All entries are calculated values: the elastic constant C44, elastic constant C11, elastic constant C12 and transverse speed of sound of 8 crystals that contain yttrium, computed with LDA using SIESTA.

```
crystal	C44 (GPa)	C11 (GPa)	C12 (GPa)	transverse speed of sound (km/s)
YSe (rock salt)	15	239.8	20	2.48
LiYTe2 (R-3m)	22	81.4	22	2.13
YPtBi (half-Heusler)	48	170.1	75	2.06
YNiBi (half-Heusler)	52	203.2	50	2.55
YAsO4 (I4_1/amd)	61	271.7	47	3.39
YZn (CsCl type)	49	85.6	59	2.17
YPdBi (half-Heusler)	45	151.2	65	2.16
YIn3N4 (Pm-3m)	121	304.9	113	3.74
```

A higher elastic constant C11 is, for most entries, accompanied by a higher transverse speed of sound. One exception concerns YPtBi and YZn. The elastic constant C11 is higher for YPtBi (170.1 GPa) than for YZn (85.6 GPa), whereas the transverse speed of sound is lower for YPtBi (2.06 km/s) than for YZn (2.17 km/s). Among these crystals, YIn3N4 has the highest elastic constant C11 (304.9 GPa) and LiYTe2 the lowest elastic constant C11 (81.4 GPa).